Formation energy and maximum atomic spin moment for a set of crystals that contain oxygen

For 9 crystals that contain oxygen, we collect here the formation energy and maximum atomic spin moment as obtained from PBEsol calculations carried out in Quantum ESPRESSO. The mean atomic mass is not a result of the calculations but follows directly from the chemical formula.

```
crystal,structure,mean atomic mass (u),formation energy (eV/atom),max. spin moment of an atom (μB)
VPb2AsO6,Pmm2,64,-1.565,0.3
Sr2MnWO6,Fm-3m,51,-2.528,3.1
MnCoAg2O4,P-3m1,49,-0.998,2.0
HfTi2WO8,C222,49,-2.862,0.3
BaMoAsPO8,Cm,39,-2.081,1.0
HfV3O8,C2/m,38,-2.675,0.8
NbCrO4,I-4m2,35,-2.385,2.3
TiCrO3,R3c,30,-2.525,1.9
Li2NiSiO4,Fmm2,21,-2.033,1.5
```

Within this table, the mean atomic mass and the maximum atomic spin moment show no clear relation to each other.